Using GPAW at the r2SCAN level, we calculated the change in volume per atom and distance to the site's neighbours of 7 point defects in crystals that contain scandium. The results are tabulated below.

| crystal | crystal structure | defect | change in volume (%) | mean distance to neighbours (Å) |
|---|---|---|---|---|
| Y2Sc3N5 | Immm | 20% C | 2.43 | 2.38 |
| Sc5Al2N7 | C2/m | 14.3% C | 1.71 | 2.23 |
| ScRu | CsCl type | 25% Zr | 1.22 | 2.78 |
| ScN | rock salt | 25% Zr | 1.10 | 2.26 |
| ScS | Immm | 25% Zr, −0.75% biaxial strain in the (110) plane | 0.25 | 2.60 |
| ScRu2 | P6_3/mmc | 25% Ti | −1.70 | 3.03 |
| Mg2Sc | P6_3/mmc | 25% Al | −5.31 | 3.09 |

The largest distance to the site's neighbours in the table belongs to Mg2Sc with 25% Al, at 3.09 Å, and the smallest to Sc5Al2N7 with 14.3% C, at 2.23 Å. On the whole, the change in volume per atom tends to fall as the distance to the site's neighbours rises. The tendency does not hold for Y2Sc3N5 with 20% C and Sc5Al2N7 with 14.3% C. The distance to the site's neighbours is 2.38 Å for Y2Sc3N5 with 20% C and 2.23 Å for Sc5Al2N7 with 14.3% C, while the change in volume per atom is 2.43 % and 1.71 % respectively, so the change in volume per atom of Y2Sc3N5 with 20% C is larger. Averaged over the 3 crystals that contain nitrogen, the distance to the site's neighbours is 2.29 Å. The remaining crystals average 2.88 Å.